# Maximum atomic spin moment, density of states near the Fermi level and degree of spin polarisation near the Fermi level of crystals of space group P4/mmm

Using SIESTA with PBEsol, the maximum atomic spin moment, density of states near the Fermi level and degree of spin polarisation near the Fermi level were calculated for 7 crystals of space group P4/mmm. The table shows the results. Structures were not relaxed with the method used here but earlier, with PBE. One column is not a calculated result: the mean atomic mass, which is fixed by the formula.

| crystal | mean atomic mass (u) | max. spin moment of an atom (μB) | DOS within 0.2 eV of the Fermi level (states/eV per atom) | degree of spin polarisation (%) |
|---|---|---|---|---|
| Ba2CrNiO6 | 48.13 | 0.9 | 0.64 | 18.7 |
| SrCoCO2 | 38.11 | 0.8 | 0.68 | 50.1 |
| MnFeNi2 | 57.04 | 3.3 | 0.76 | 43.0 |
| MnFe3Co2 | 56.72 | 2.8 | 0.83 | 22.4 |
| Mn5Co3Pt2 | 84.16 | 3.9 | 0.84 | 54.6 |
| Co7Cu | 59.51 | 1.6 | 1.13 | 72.5 |
| FeCoNi5Pt | 75.42 | 2.8 | 1.18 | 69.4 |

A higher density of states near the Fermi level mostly goes with a higher degree of spin polarisation near the Fermi level in this table. Compare MnFe3Co2 with SrCoCO2. The density of states near the Fermi level of MnFe3Co2 is higher (0.83 states/eV per atom against 0.68 states/eV per atom), while its degree of spin polarisation near the Fermi level is lower (22.4 % against 50.1 %). The density of states near the Fermi level ranges from 0.64 states/eV per atom for Ba2CrNiO6 to 1.18 states/eV per atom for FeCoNi5Pt.